A table of density and volume per atom for crystals that contain carbon

Here we look at 8 crystals that contain carbon. For each one, PET-MAD-S 1.6 calculations in UPET gave the density and volume per atom shown in the table.

| crystal | structure | density (g/cm³) | volume per atom (Å³) |
|---|---|---|---|
| Si3Ge5C2 | Cm | 4.6 | 16.947 |
| Si5Sn3C4 | Pm | 4.7 | 16.089 |
| Al3Ga5C6 | Pm | 5.0 | 12.010 |
| VGaC2 | P6_3mc | 5.0 | 12.036 |
| SiGe8SnC2 | Cm | 5.4 | 19.439 |
| Zr8SiCN6 | C2/m | 6.8 | 13.089 |
| GeC | rock salt | 6.9 | 10.186 |
| GePb4C3 | P-43m | 8.9 | 21.915 |

Sorting by volume per atom does not sort the crystals by density in any clear way, so the two seem unrelated in this table. To find a density, divide the mean atomic mass in u by the volume per atom in Å³, then multiply by 1.6605. The result is in g/cm³. GePb4C3 has the highest density, 8.9 g/cm³, and Si3Ge5C2 the lowest, 4.6 g/cm³.